**Table of bulk modulus, Young's modulus and lattice parameter a for crystals with the wurtzite structure**

Bulk modulus, Young's modulus and lattice parameter a of 15 crystals with the wurtzite structure, from LDA calculations in SIESTA.

```
crystal  bulk modulus (GPa)  Young's modulus (GPa)  a (Å)
AgI                    41.0                     15   4.52
HgS                    82.2                     48   4.14
CdS                    75.8                     48   4.06
InAs                   60.0                     71   4.27
AgH                   114.0                     78   3.10
InP                    69.5                     86   4.13
SiSn                   64.2                     96   4.21
HfN                   209.2                    107   3.43
GaAs                   73.4                    111   3.97
NbN                   254.5                    133   3.14
GaP                    86.8                    134   3.82
SiGe                   81.6                    136   3.90
GaN                   197.9                    280   3.17
BP                    171.7                    371   3.18
BN                    408.6                    924   2.53
```

The largest lattice parameter a belongs to AgI at 4.52 Å, the smallest lattice parameter a to BN at 2.53 Å. Crystals with a higher bulk modulus mostly have a smaller lattice parameter a.

For HgS the bulk modulus is higher than for GaAs (82.2 GPa, 73.4 GPa), but the lattice parameter a is larger (4.14 Å, 3.97 Å). GaN 3.17 Å, GaP 3.82 Å, GaAs 3.97 Å: only one element changes, down a group, and lattice parameter a increases each time.